### Calculated surface energy and minimum direct gap of films with (11-20) faces

This table holds calculated surface energy and minimum direct gap of 9 films with (11-20) faces. Method: PBE+D3, program: CP2K 2026.2.

```
crystal           crystal structure    film  surface energy (J/m²)  minimum direct gap (eV)
Ge2SnPb(11-20)                 P3m1   8.9 Å                   0.62                      0.6
Ga2AsN(11-20)                   R3m   5.5 Å                   0.61                      0.7
Si2GeSnC2(11-20)               P3m1   3.5 Å                   0.80                      0.8
InSb(11-20)                wurtzite   4.7 Å                   0.41                      1.4
CdPbS2(11-20)                  R-3m   8.0 Å                   0.58                      1.5
GaInSbP(11-20)                  R3m   4.2 Å                   0.54                      1.6
CdHgSeS(11-20)                  R3m   4.3 Å                   0.35                      1.6
HgCdTe2(11-20)                 P3m1   4.6 Å                   0.25                      1.9
BaGeF6(11-20)                  R-3m  11.2 Å                   0.36                      5.4
```

- Si2GeSnC2(11-20) has the highest surface energy in the table, 0.80 J/m², and HgCdTe2(11-20) the lowest, 0.25 J/m².
- Where the surface energy is higher, the minimum direct gap is usually smaller.
- The trend fails for Si2GeSnC2(11-20) against Ge2SnPb(11-20). Surface energy: 0.80 J/m² and 0.62 J/m². Minimum direct gap: 0.8 eV and 0.6 eV. So Si2GeSnC2(11-20) has the higher surface energy, yet its minimum direct gap is larger.